### Crystals that contain zinc: effective electron mass, density and effective hole mass

What follows is a table of 8 crystals that contain zinc. The effective electron mass, density and effective hole mass in it were calculated at the PBEsol level with GPAW.

| crystal | structure | electron mass (mₑ) | density (g/cm³) | hole mass (mₑ) |
|---|---|---|---|---|
| Zn3WN4 | Pmn2_1 | 0.79 | 7.53 | 1.346 |
| Mg3ZnCd4O8 | P1 | 0.17 | 5.39 | 0.533 |
| ZnCu2SiSe3S | P1 | 0.12 | 5.08 | 0.336 |
| Mg2Zn2TeSe3 | Pm | 0.13 | 4.40 | 0.287 |
| Zn2TeSe | Pmc2_1 | 0.09 | 5.61 | 0.231 |
| ZnTe | wurtzite | 0.09 | 5.78 | 0.229 |
| MgZn3Te4 | P-43m | 0.10 | 5.21 | 0.227 |
| ZnCdTeSe | P-4m2 | 0.06 | 5.73 | 0.152 |

There is no clear trend linking density and effective electron mass among the entries here. The highest density in the table belongs to Zn3WN4 (7.53 g/cm³). The lowest belongs to Mg2Zn2TeSe3 (4.40 g/cm³).

Whether every one of these crystals can be made is a separate question that these calculations do not answer. Some exist only on paper.